A table of ionisation energy, band gap and electron affinity for films that contain magnesium

Here we look at 15 films that contain magnesium. For each of them the table gives the ionisation energy, band gap and electron affinity, calculated with r2SCAN in VASP. The crystal structures were relaxed beforehand with PBEsol, a different method from the one used for these values.

```
crystal	crystal structure	film	ionisation energy (eV)	band gap (eV)	electron affinity (eV)
Y2MgC2(11-20)	P-6m2	7.5 Å	2.86	0.2	2.7
Mg2Sn(110)	antifluorite	14.3 Å	3.86	0.4	3.5
Mg3P2(11-20)	P-3m1	6.2 Å	4.77	1.1	3.7
CaMg2Bi2(0001)	P-3m1	15.2 Å	3.90	1.2	2.7
Mg2Zn3SnO6(10-10)	–	10 Å, Sn at the surface	5.54	1.3	4.2
MgS2(11-20)	R-3m	9.8 Å	5.18	1.5	3.7
Mg2SeS(11-20)	R-3m	9.4 Å	5.07	1.7	3.4
Mg2ZnHg2Te5(010)	Cm	6.8 Å	5.46	1.8	3.6
CaMg2Sb2(0001)	–	8 Å, Mg at the surface	4.12	1.8	2.3
MgCd4Te3Se2(100)	I-4m2	9.0 Å	5.61	1.9	3.7
MgS(110)	rock salt	20.1 Å	5.25	2.3	2.9
MgCdSe2(110)	I-42d	17.0 Å	6.34	2.4	4.0
MgZnO2(11-20)	P3m1	9.8 Å	5.95	2.6	3.4
MgO(110)	rock salt	14.9 Å	4.83	2.7	2.1
MgSe(11-20)	wurtzite	10.5 Å	6.59	3.5	3.1
```

There is a tendency in the table for the band gap to be larger where the ionisation energy is higher. The tendency is not without exceptions. Compare Mg2Zn3SnO6(10-10) with MgO(110): the ionisation energy of Mg2Zn3SnO6(10-10), 5.54 eV, is higher than the 4.83 eV of MgO(110), and yet the band gap of Mg2Zn3SnO6(10-10), 1.3 eV, is smaller than that of MgO(110), 2.7 eV. A similar ionisation energy does not mean a similar band gap. Mg3P2(11-20) (4.77 eV) and MgO(110) (4.83 eV) show this, with band gaps of 1.1 eV and 2.7 eV. Among the crystals, 4 contain selenium. Their mean band gap is 2.4 eV, against 1.5 eV for the other crystals. The band gap ranges from 0.2 eV for Y2MgC2(11-20) to 3.5 eV for MgSe(11-20).